**Volume per atom and density of crystals that contain zirconium from calculation**

We calculated the volume per atom and density of 7 crystals that contain zirconium with optB86b-vdW in VASP 6.6.1, and the table collects the results. The mean atomic mass needs no calculation beyond the formula itself.

| crystal | structure | mean atomic mass (u) | volume per atom (Å³) | density (g/cm³) |
|---|---|---|---|---|
| ZrHfSe4 | P2/m | 97.60 | 25.01 | 6.5 |
| ZrHfC2 | R-3m | 73.43 | 12.68 | 9.6 |
| ZrTiGe2 | P2/m | 71.09 | 17.66 | 6.7 |
| BaZrO3 | cubic perovskite | 55.31 | 14.84 | 6.2 |
| ZrTiSi2 | P2/m | 48.82 | 16.19 | 5.0 |
| ZrTiC2 | P2/m | 40.78 | 11.95 | 5.7 |
| ZrB2 | P6/mmm | 37.61 | 10.24 | 6.1 |

Crystals with a higher mean atomic mass mostly have a higher density as well. ZrTiSi2 and ZrB2 go against this tendency: ZrTiSi2 has the higher mean atomic mass (48.82 u against 37.61 u), yet its density, 5.0 g/cm³, is lower than that of ZrB2, 6.1 g/cm³. Density is the ratio of mean atomic mass to volume per atom. The atoms of ZrTiSi2 are heavier than those of ZrB2, but the volume per atom is larger by more: 16.19 Å³ against 10.24 Å³. Hence ZrTiSi2 is the less dense crystal. The highest density belongs to ZrHfC2, at 9.6 g/cm³. The lowest belongs to ZrTiSi2, at 5.0 g/cm³. Of the crystals listed, 3 contain titanium. Their mean density is 5.8 g/cm³, compared with 7.1 g/cm³ for the others. Along ZrTiC2 5.7 g/cm³, ZrTiSi2 5.0 g/cm³, ZrTiGe2 6.7 g/cm³, where one element is replaced by the next in its group, the density follows no steady direction.